### The ionisation energy and band gap of films with (110) faces

For 7 films with (110) faces we tabulate the ionisation energy and band gap. These are computed results, obtained with RPBE using SIESTA. Structural relaxation was carried out earlier with PBE and not repeated for these calculations.

| crystal | crystal structure | film | ionisation energy (eV) | band gap (eV) |
|---|---|---|---|---|
| ZrSiO4(110) | I4_1/amd | 9.4 Å | 7.58 | 4.1 |
| Si2N2O(110) | Cmc2_1 | 9.4 Å | 6.56 | 3.6 |
| AlCuSe2(110) | I-42d | 4.0 Å | 5.64 | 2.6 |
| GaCuSe2(110) | I-42d | 4.0 Å | 5.48 | 2.0 |
| LiCuO(110) | I4/mmm | 6.0 Å | 3.90 | 1.8 |
| GaInN2(110) | I-42d | 6.8 Å | 5.10 | 0.9 |
| GeSn(110) | zinc blende | 8.8 Å, H-capped | 4.45 | 0.7 |

- Of the crystals listed, ZrSiO4(110) has the largest band gap (4.1 eV) and GeSn(110) the smallest (0.7 eV).
- As a general trend, a crystal with a higher ionisation energy tends to have a larger band gap too.
- The trend does not hold for GaInN2(110) and LiCuO(110). Although the ionisation energy of GaInN2(110) is higher (5.10 eV against 3.90 eV), its band gap of 0.9 eV is smaller than the 1.8 eV of LiCuO(110).
- If we separate out the 3 crystals that contain oxygen, their mean band gap comes to 3.2 eV, compared with 1.6 eV for the rest.